Single layers: mean nearest-neighbour distance and ionisation energy

For 17 single layers, the table gives the mean nearest-neighbour distance and ionisation energy as calculated with PBEsol in the unnamed code.

```
crystal       mean nearest-neighbour distance (Å)  ionisation energy (eV)
Sn3BiSb5Te12                               3.0393                    4.89
PbSb2Te4                                   3.0620                    5.10
Bi5SbTe9                                   3.0533                    5.26
Bi3SbTe6                                   3.0407                    5.27
Hf3TiSe8                                   2.6078                    5.28
Bi5SbTe8Se                                 3.0387                    5.28
WMoSe2S2                                   2.4343                    5.50
Bi2Sb4TeSe8                                2.8323                    5.51
BiSbTeSe2                                  2.8851                    5.61
Ga6TeSe3S2                                 2.4246                    5.79
Bi4Sb2S9                                   2.7108                    5.95
CrBr3                                      2.4778                    6.10
BiSbBr2O2                                  2.5237                    6.67
BaSrI2F2                                   2.8242                    6.79
AlBr3                                      2.4978                    7.03
MgZnBr4                                    2.6191                    7.12
MnSb2F12                                   1.9224                    7.87
```

PbSb2Te4 tops the table in mean nearest-neighbour distance with 3.0620 Å, while MnSb2F12 is at the bottom with 1.9224 Å. On the whole, the mean nearest-neighbour distance is smaller where the ionisation energy is higher. One exception is BaSrI2F2 compared with WMoSe2S2: a higher ionisation energy (6.79 eV against 5.50 eV), but a larger mean nearest-neighbour distance (2.8242 Å against 2.4343 Å).